Calculated density of states near the Fermi level and work function for films that contain germanium

This section looks at 13 films that contain germanium. For each of them, the density of states near the Fermi level and work function were calculated with PBE, using CP2K. For the relaxation of the crystal structures, PBEsol was used, a different method from the one behind these values.

```
crystal         crystal structure    film  DOS within 0.2 eV of the Fermi level (states/eV per atom)  work function (eV)
SnGeSiC(11-20)               P3m1   5.6 Å                                                        0.3               4.882
Ni2SiGe(100)                 P2_1  13.7 Å                                                        0.4               4.626
LaPtGe(110)                I4_1md   7.5 Å                                                        0.7               3.481
TiNbGe4(110)                 F222   6.5 Å                                                        0.5               4.468
GeSn2C(10-10)              P6_3mc  16.9 Å                                                        0.4               4.699
RhGe(001)                    Pnma  16.1 Å                                                        0.4               4.453
NiRuGe4(11-20)               R-3m   8.1 Å                                                        0.5               4.612
Hf3Ge2(100)                P4/mbm  10.6 Å                                                        0.8               3.935
NiGe(100)                    Pnma   8.0 Å                                                        0.6               4.372
Nb2GeS(010)                  Imm2   5.2 Å                                                        0.7               4.200
ZrGe2(010)                   Cmcm   7.4 Å                                                        0.5               4.054
NiPtSiGe(110)                P4mm   9.5 Å                                                        0.2               4.883
Pt2Ge(10-10)                P-62m  11.8 Å                                                        0.3               4.970
```

As a rough trend, the work function is smaller for crystals whose density of states near the Fermi level is higher. NiRuGe4(11-20) and RhGe(001) go against this tendency. NiRuGe4(11-20) has the higher density of states near the Fermi level of the two (0.5 states/eV per atom against 0.4 states/eV per atom), but its work function (4.612 eV) is larger than that of RhGe(001) (4.453 eV). If the table is split, the 3 crystals that contain silicon give a mean work function of 4.797 eV, and the remaining crystals give 4.324 eV. Looking at the work function, the two ends of the range are Pt2Ge(10-10) with 4.970 eV and LaPtGe(110) with 3.481 eV.